Crystals that contain zirconium: minimum optical phonon frequency and minimum direct gap

The table below gives the minimum optical phonon frequency and minimum direct gap of 11 crystals that contain zirconium, calculated with PBEsol in Quantum ESPRESSO. The column of mean atomic mass follows directly from each formula rather than from the calculations.

| crystal | structure | mean atomic mass (u) | min. optical phonon at Γ (cm⁻¹) | minimum direct gap (eV) |
|---|---|---|---|---|
| ZrTiPd2Sn2 | P-4m2 | 98 | 100.90 | 0.51 |
| ZrSe2 | Pca2_1 | 83 | 57.00 | 0.72 |
| Mg2ZrTiO6 | Fm-3m | 28 | −305.22 | 1.17 |
| ZrCoBi | half-Heusler | 120 | 178.78 | 1.73 |
| SrLiZrNbO6 | F-43m | 37 | −207.87 | 2.41 |
| BaCaZrTiO6 | F-43m | 41 | −167.81 | 2.42 |
| ZrTiPb2O6 | Fm-3m | 65 | −143.24 | 2.44 |
| ZrAl2PbO6 | P4/mmm | 45 | −249.24 | 2.65 |
| BaSrZr2O6 | I-42m | 50 | −54.41 | 3.55 |
| Ca2ZrSnO6 | Fm-3m | 39 | −232.08 | 3.73 |
| Zr3HfO8 | Pmm2 | 48 | 91.44 | 4.23 |

The highest minimum optical phonon frequency in the table belongs to ZrCoBi, at 178.78 cm⁻¹, and the lowest to Mg2ZrTiO6, at −305.22 cm⁻¹. There is a general tendency for a higher minimum optical phonon frequency to be accompanied by a higher mean atomic mass. SrLiZrNbO6 is an exception: its minimum optical phonon frequency is higher than that of ZrAl2PbO6 (−207.87 cm⁻¹ against −249.24 cm⁻¹), yet its mean atomic mass is lower (37 u against 45 u). Zr3HfO8 and ZrTiPb2O6 likewise break the trend. The minimum optical phonon frequency of Zr3HfO8 is higher, at 91.44 cm⁻¹ compared with −143.24 cm⁻¹, whereas its mean atomic mass is lower: 48 u against 65 u for ZrTiPb2O6. Averaged over the 8 crystals that contain oxygen, the minimum optical phonon frequency is −158.55 cm⁻¹. For the others the mean is 112.23 cm⁻¹. In the table of phonon frequencies, negative values denote imaginary frequencies, which indicate that the structure is not stable in this form.